The table lists the mean nearest-neighbour distance, elastic constant C12 and Debye temperature of 15 crystals that contain arsenic, all calculated with PBEsol in the unnamed code.

```
crystal             mean nearest-neighbour distance (Å)  C12 (GPa)  elastic Debye temperature (K)
Ni5SiAs (P4/mmm)                                   2.36        140                            451
Al5GaAs3N3 (P3m1)                                  2.07         69                            438
Al4SbAs2P (R3m)                                    2.45         43                            371
Ca3Ag3AsP2 (P-62m)                                 2.74         41                            356
AlGa5As5P (P3m1)                                   2.42         47                            351
Ga5SbAsP3 (R3m)                                    2.40         46                            346
Cu3AsS4 (I-42m)                                    2.25         70                            345
Ga3AlAs4 (P-4m2)                                   2.45         26                            343
Ga5SbAs3P (R3m)                                    2.44         42                            318
Al4CdAs4Te (R3m)                                   2.50         41                            305
CdSiAs2 (I-42d)                                    2.43         51                            292
Ga2In3As3P2 (R3m)                                  2.49         41                            288
AlIn5As2P4 (P3m1)                                  2.43         39                            281
CdGeAs2 (I-42d)                                    2.49         48                            258
RbSr2AsBr2 (P-6m2)                                 3.21         20                            188
```

The elastic constant C12 ranges from 20 GPa for RbSr2AsBr2 up to 140 GPa for Ni5SiAs. On the whole, the elastic constant C12 is lower where the mean nearest-neighbour distance is larger, although the rule is not strict. One exception is CdGeAs2, which has a larger mean nearest-neighbour distance than AlIn5As2P4 (2.49 Å against 2.43 Å) but a higher elastic constant C12 (48 GPa against 39 GPa). Ca3Ag3AsP2 and Ga3AlAs4 also go against the tendency. With 2.74 Å for Ca3Ag3AsP2 and 2.45 Å for Ga3AlAs4, Ca3Ag3AsP2 has the larger mean nearest-neighbour distance, and yet its elastic constant C12 of 41 GPa is higher than that of Ga3AlAs4 at 26 GPa. The comparison of Ni5SiAs with Ga5SbAsP3 shows that a similar mean nearest-neighbour distance (2.36 Å and 2.40 Å) does not imply a similar elastic constant C12 (140 GPa and 46 GPa).